### Crystals of three elements: formation energy, mean nearest-neighbour distance and density

This table holds calculated formation energy, mean nearest-neighbour distance and density for 13 crystals of three elements. The calculations used r2SCAN and were run in VASP 6.6.1. Unlike the other columns, the mean atomic mass follows directly from the formula.

| crystal | structure | formation energy (eV/atom) | mean nearest-neighbour distance (Å) | density (g/cm³) | mean atomic mass (u) |
|---|---|---|---|---|---|
| MgVF5 | C2/c | −3.5001 | 1.920 | 3.31 | 24 |
| NbAlO4 | P-4m2 | −2.9378 | 1.896 | 5.18 | 31 |
| Nb3WO8 | C2/m | −2.5920 | 1.997 | 7.04 | 49 |
| SiGeO4 | Ima2 | −2.3563 | 1.645 | 2.25 | 27 |
| W3MoO12 | P4mm | −2.2464 | 1.819 | 6.21 | 52 |
| VWN2 | Pmm2 | −0.8527 | 2.117 | 11.61 | 66 |
| TaNb4P5 | C2/m | −0.6747 | 2.478 | 7.19 | 71 |
| HfAlAu | half-Heusler | −0.6176 | 2.701 | 11.01 | 134 |
| Ir2RuSi6 | P-3m1 | −0.4324 | 2.441 | 7.96 | 73 |
| ZnSnTe2 | R-3m | −0.2312 | 2.970 | 6.62 | 110 |
| Al6Sb5As | P-62m | −0.0234 | 2.734 | 5.20 | 70 |
| Si3Ge12Sn | Pm | 0.0337 | 2.435 | 4.86 | 67 |
| GeSn6C5 | Pmm2 | 0.7083 | 2.230 | 6.57 | 70 |

- A higher mean atomic mass tends to go with a larger mean nearest-neighbour distance. This is a tendency, not a strict rule.
- Ir2RuSi6 and Al6Sb5As go against this tendency. Ir2RuSi6 has the higher mean atomic mass of the two (73 u against 70 u). Yet its mean nearest-neighbour distance is smaller: 2.441 Å against 2.734 Å.
- The mean nearest-neighbour distance ranges from 1.645 Å for SiGeO4 to 2.970 Å for ZnSnTe2.